Results for crystals that contain copper: maximum atomic spin moments

The following table gives the maximum atomic spin moments of 6 crystals that contain copper, as calculated in VASP with optB86b-vdW. Before these calculations, the structures were relaxed with LDA. The mean atomic mass in the table is not a result of the calculations. It follows directly from the formula.

```
crystal   structure  mean atomic mass (u)  max. spin moment of an atom (μB)
Co4Ni3Cu       Pmmm                 59.42                              1.62
MnCuP          Pnma                 49.82                              1.21
Co4CuAg3      P-6m2                 77.86                              1.64
Co2CuAg        Pmm2                 72.32                              1.61
CoCu        WC type                 61.24                              1.42
Co4Cu3Ag      P-6m2                 66.78                              1.54
```

- In most cases, a larger maximum atomic spin moment goes together with a higher mean atomic mass.
- Comparing Co4Ni3Cu with Co4Cu3Ag shows an exception. The maximum atomic spin moment of Co4Ni3Cu is larger (1.62 μB against 1.54 μB), while its mean atomic mass is lower (59.42 u against 66.78 u).
- The maximum atomic spin moment of Co4Ni3Cu (1.62 μB) is close to that of Co2CuAg (1.61 μB), but the mean atomic mass is clearly different, at 59.42 u against 72.32 u.
- Of the crystals in the table, 3 contain silver. Their mean maximum atomic spin moment is 1.60 μB, while the remaining crystals average 1.42 μB.
- The largest maximum atomic spin moment in the table belongs to Co4CuAg3 (1.64 μB), and the smallest belongs to MnCuP (1.21 μB).